# Comparison of density, bulk modulus and Young's modulus across crystals of space group Cm

Calculations with PET-OMat-S in UPET 0.3.1 were carried out for 12 crystals of space group Cm, and the resulting density, bulk modulus and Young's modulus are tabulated below.

```
crystal	density (g/cm³)	bulk modulus (GPa)	Young's modulus (GPa)
AlGa3In2Sb6	5.1	41	58.3
GePb6C5	9.0	69	105.5
Cd3TeSeS	5.2	43	40.7
Mg2CdHgTe4	5.1	35	32.3
KSrAl2Au2	6.3	39	48.1
Al2In3SbAs4	4.8	52	71.3
Ba3SrPb4	6.6	24	31.2
InAgSn	7.9	47	18.1
Ge6SnTe6Se	5.8	30	45.7
AlGa2In2As2P3	4.4	63	91.1
Si3Ge8Sn2Pb	5.1	52	82.0
TaMo5N6	10.0	351	400.5
```

The density ranges from 4.4 g/cm³ for AlGa2In2As2P3 to 10.0 g/cm³ for TaMo5N6. No clear relation between the density and the bulk modulus can be seen in this table. A mean density of 5.2 g/cm³ is obtained for the 4 crystals that contain aluminium, and one of 6.8 g/cm³ for the rest.